Each row of the table is one of 6 point defects in crystals that contain gallium, and the columns give the maximum atomic spin moment and change in volume per atom. These values were obtained by calculation with r2SCAN in VASP.

```
crystal    crystal structure                      defect  max. spin moment of an atom (μB)  change in volume (%)
GaFe3                  Fm-3m  Ge-doped, cell of 32 atoms                             2.638                −0.282
GaCuSe2                I-42d                    12.5% Mo                             0.833                 0.359
AlGa4InP6               P3m1  Ti-doped, cell of 36 atoms                             0.747                 1.001
GaN                 wurtzite                    5.56% Au                             0.550                 1.922
Al3GaO6                   R3                    16.7% Sn                             0.334                 6.423
Lu3GaO6                  R-3  Pb-doped, cell of 40 atoms                             0.267                 3.817
```

Of all the crystals listed, Al3GaO6 with 16.7% Sn has the largest change in volume per atom and Ge-doped GaFe3 the smallest change in volume per atom, with 6.423 % and −0.282 %. There is a tendency here, though not a strict law. A larger maximum atomic spin moment generally goes with a smaller change in volume per atom. The trend breaks for Al3GaO6 with 16.7% Sn and Pb-doped Lu3GaO6: Al3GaO6 with 16.7% Sn has a larger maximum atomic spin moment (0.334 μB, against 0.267 μB for Pb-doped Lu3GaO6), but the change in volume per atom of Al3GaO6 with 16.7% Sn is larger, at 6.423 % against 3.817 %.